**Computed work function and net spin moment per atom for films that contain titanium**

This report covers 6 films that contain titanium. Their work function and net spin moment per atom were obtained from optB86b-vdW calculations carried out in VASP and are given in the following table. Structural relaxation had been carried out in advance with PBEsol, and the resulting geometries were used as given.

\begin{tabular}{lrrrr}
\hline
crystal & crystal structure & film & work function (eV) & net moment per atom (μB) \\
\hline
ZrTiAg(001) & – & 12 Å, Ti at the surface & 4.1 & 0.61 \\
Ti2In4Cd(100) & – & 10 Å, Cd at the surface & 4.1 & 0.20 \\
ZrTiCu(001) & – & 11 Å, Ti at the surface & 4.0 & 0.54 \\
TiVNiGe(100) & Pmn2\_1 & 6.3 Å & 4.6 & 0.26 \\
Ti2Al7(311) & – & 11 Å, Ti at the surface & 3.8 & 0.20 \\
Ti2CrN3(010) & Immm & 8.3 Å & 3.6 & 0.37 \\
\hline
\end{tabular}

Within this set of crystals, the work function gives no reliable indication of the net spin moment per atom.